# Calculated formation energy and elastic constant C11 of crystals that contain caesium

The formation energy and elastic constant C11 given here for 12 crystals that contain caesium are results of MACE-MPA-0+D3(BJ) calculations run in MACE.

| crystal | structure | formation energy (eV/atom) | C11 (GPa) |
|---|---|---|---|
| CsLiNb2O6 | R3 | -2.583 | 142 |
| CsLaAu4O8 | I-4 | -1.085 | 125 |
| Cs2HgS2O6 | R-3m | -1.589 | 71 |
| Cs2Zn3SeN2 | P6/mmm | -0.113 | 61 |
| CsLaTe2 | R-3m | -1.480 | 51 |
| CsPbBr2Cl | P4/mmm | -1.612 | 49 |
| CsRbPb2Br6 | P4/mmm | -1.520 | 49 |
| Cs2Zn3N2O | P6/mmm | -0.023 | 48 |
| CsNaSeO4 | P-3m1 | -1.517 | 42 |
| Cs3AgO | P6_3/mmc | -0.675 | 23 |
| Cs5SeCl3 | P-62m | -1.554 | 17 |
| Cs2GeI6 | Fm-3m | -1.163 | 14 |

The table shows no clear relation between the formation energy and the elastic constant C11. The mean elastic constant C11 is 75 GPa for the 6 crystals that contain oxygen and 40 GPa for the others.